Calculated gap between filled and empty levels and maximum atomic spin moment of point defects in crystals that contain sulfur

The 12 point defects in crystals that contain sulfur in the table below are compared by their gap between filled and empty levels and maximum atomic spin moment, which were computed with VASP at the r2SCAN level. The crystal structures used here had already been relaxed with PBEsol before these calculations were carried out.

```
crystal,crystal structure,defect,gap between filled and empty levels (eV),max. spin moment of an atom (μB)
Cd5SeS4,Cm,"Mn-doped, cell of 30 atoms",1.16,4.3
MnS,R-3m,"S vacancy, cell of 27 atoms",1.14,4.3
Cs2Mn3S4,Ibam,16.7% Fe,0.27,4.4
LiHS,Pmc2_1,25% Mn,0.14,3.9
CrCuS2,R3m,"Cr interstitial, cell of 29 atoms",0.00,3.5
Na3AuS2,R-3c,25% As,0.00,0.3
ZrHfS4,P2_1/m,"In-doped, cell of 24 atoms",0.00,0.3
Li5PS4Cl2,Amm2,25% Bi,0.00,0.5
MgCo2S4,spinel,"Cu interstitial, cell of 29 atoms",0.00,0.8
NaCrS2,R-3m,"Ni-doped, cell of 28 atoms",0.00,3.0
Ba2TeS,R-3m,"25% As, −0.75% biaxial strain in the (0001) plane",0.00,0.3
ZnS,P6_3mc,12.5% N,0.00,0.6
```

There is a tendency in the table for a larger gap between filled and empty levels to go together with a larger maximum atomic spin moment, even if not every crystal fits it. An example that breaks the trend is Mn-doped Cd5SeS4, whose gap between filled and empty levels of 1.16 eV is larger than the 0.27 eV of Cs2Mn3S4 with 16.7% Fe, but whose maximum atomic spin moment of 4.3 μB is smaller than the 4.4 μB of Cs2Mn3S4 with 16.7% Fe.